Density and minimum optical phonon frequency of crystals of space group Pnma

The table lists the density and minimum optical phonon frequency of 12 crystals of space group Pnma, calculated with PET-OMAD-S in UPET. Mean atomic mass is fixed by the formula and is not a result of the calculations.

| crystal | density (g/cm³) | mean atomic mass (u) | min. optical phonon at Γ (cm⁻¹) |
|---|---|---|---|
| Ta2As3 | 11.1 | 117.3 | 11.0 |
| Ta2P3 | 9.7 | 91.0 | 42.6 |
| HfFeSi | 10.3 | 87.5 | 101.9 |
| Ta2C3 | 12.4 | 79.6 | 106.6 |
| ScPdSi | 6.2 | 59.8 | 101.6 |
| ZrNiSi | 6.8 | 59.3 | 125.3 |
| MgAgN | 6.2 | 48.7 | 65.0 |
| TiCoSi | 5.9 | 45.0 | 126.7 |
| Mg2Ge | 3.4 | 40.4 | 52.4 |
| LiMgAs | 3.0 | 35.4 | 90.3 |
| Mg3PN | 2.7 | 23.6 | 53.3 |
| Li3PO4 | 2.4 | 14.5 | 88.1 |

The mean atomic mass says little about the minimum optical phonon frequency in this set of crystals. At 126.7 cm⁻¹, the minimum optical phonon frequency of TiCoSi is the highest in the table. At 11.0 cm⁻¹, that of Ta2As3 is the lowest.